### Table of density and lattice parameter a for crystals of the Cu3Au type

The table below lists density and lattice parameter a for 8 crystals of the Cu3Au type, calculated with LDA in VASP. Mean atomic mass comes directly from the chemical formula, not from the calculations.

```
crystal  mean atomic mass (u)  density (g/cm³)  a (Å)
HfRh3                     122             14.0  3.863
ZrRh3                     100             11.4  3.880
TiRh3                      89             11.0  3.774
SrBi3                     179              9.8  4.940
Ni3Ge                      62              9.7  3.490
GaSb3                     109              7.3  4.617
Be3Fe                      21              4.3  3.173
Sr3Ag                      93              4.3  5.251
```

The largest lattice parameter a in the table belongs to Sr3Ag at 5.251 Å, the smallest to Be3Fe at 3.173 Å. Crystals with a larger lattice parameter a mostly have a higher mean atomic mass as well. An exception: Sr3Ag has a lattice parameter a of 5.251 Å against 3.863 Å for HfRh3, so the larger value, but a mean atomic mass of 93 u against 122 u, which is lower. Down the group, lattice parameter a does not change in one direction: TiRh3 3.774 Å, ZrRh3 3.880 Å, HfRh3 3.863 Å.